# Work function and net spin moment per atom for films that contain platinum

The work function and net spin moment per atom given here for 11 films that contain platinum come from PBEsol calculations in GPAW 26.7.0.

```
crystal,crystal structure,film,work function (eV),net moment per atom (μB)
Ni3Cu2Pt(11-20),–,"7 Å, Pt at the surface",5.07,0.3
Ni3Pt2(001),C2/m,8.3 Å,4.92,0.6
Co2PtSi(001),–,"9 Å, Si at the surface",5.07,0.6
Ni3Pt(110),P4/mmm,3.7 Å,5.37,0.6
FePt2Ru(110),–,"8 Å, Ru at the surface",5.29,0.8
Co2PdPt(001),–,"9 Å, Pd at the surface",4.88,1.1
Co2NiPt(001),–,"9 Å, Ni at the surface",5.00,1.2
MnPtSb(110),half-Heusler,6.5 Å,4.61,1.3
FeCoNiPt(110),Pmm2,4.2 Å,5.21,1.5
FePt(101),P4/mmm,10.9 Å,5.18,1.6
Fe3Pt(111),–,"11 Å, Fe at the surface",5.06,2.1
```

The largest net spin moment per atom belongs to Fe3Pt(111) (2.1 μB), the smallest net spin moment per atom to Ni3Cu2Pt(11-20) (0.3 μB). In this table, the work function does not follow the net spin moment per atom in any clear way.